The 10 crystals that contain gallium in this table are compared by formation energy, volume per atom, density and transverse speed of sound. The calculations used PBE and were run in CP2K 2026.2.

```
crystal     structure  formation energy (eV/atom)  volume per atom (Å³)  density (g/cm³)  transverse speed of sound (km/s)
SrLi3GaTe4      P-43m                       -0.75                  31.8              4.0                              1.53
AlGa2Sb3         P3m1                       -0.17                  30.4              4.8                              2.44
GaAlSb2          P3m1                       -0.16                  30.3              4.7                              2.46
GaAlSb2           R3m                       -0.19                  30.3              4.7                              2.52
GaIn2AsP2        Imm2                       -0.30                  25.7              4.7                              2.69
AlGaSbP          P3m1                       -0.24                  25.6              4.1                              2.82
Al2GaSbP2        P3m1                       -0.36                  23.9              3.6                              3.28
Y2GaAg         P4/mmm                       -0.49                  23.6              6.2                              2.26
Ga2AsP           P3m1                       -0.39                  22.4              4.5                              3.10
GaInN2           P3m1                       -0.13                  14.1              6.3                              3.31
```

With some exceptions, the crystals with higher transverse speeds of sound are those with smaller volumes per atom. The tendency does not hold for GaAlSb2 (R3m) and Y2GaAg. The transverse speed of sound of GaAlSb2 (R3m), 2.52 km/s, is higher than that of Y2GaAg, 2.26 km/s, but its volume per atom, 30.3 Å³, is larger than the 23.6 Å³ of Y2GaAg. Although the transverse speed of sound of Al2GaSbP2 (3.28 km/s) is close to that of GaInN2 (3.31 km/s), the volume per atom of Al2GaSbP2 is 23.9 Å³, clearly different from the 14.1 Å³ of GaInN2.